## Band gap and effective hole mass for a set of crystals that contain selenium

The values below are calculated, not measured. They give the band gap and effective hole mass of 9 crystals that contain selenium, from PBEsol+D3 runs in GPAW 26.7.0. The mean atomic mass is not a calculated result. It follows from the formula.

| crystal | structure | band gap (eV) | mean atomic mass (u) | hole mass (mₑ) |
|---|---|---|---|---|
| GaInSe2 | P-3m1 | 0.417 | 86 | 0.13 |
| In4Se3S | P3m1 | 0.467 | 91 | 0.15 |
| Ga3InSe4 | P3m1 | 0.516 | 80 | 0.15 |
| In2SeS | R3m | 0.489 | 85 | 0.21 |
| Ga2SeS | P6_3mc | 1.089 | 63 | 0.29 |
| Ga4SeS3 | P3m1 | 1.218 | 57 | 0.32 |
| Mg3ZnSe4 | P-43m | 2.200 | 57 | 0.42 |
| Ba4SeS3 | Pm-3m | 1.871 | 91 | 0.47 |
| KAuSeO6 | P312 | 1.488 | 46 | 3.24 |

Crystals with a larger effective hole mass mostly have a larger band gap as well. There are exceptions. Mg3ZnSe4 and KAuSeO6 are a counterexample. With 3.24 mₑ against 0.42 mₑ, KAuSeO6 has the larger effective hole mass. But its band gap is smaller: 1.488 eV, against 2.200 eV for Mg3ZnSe4.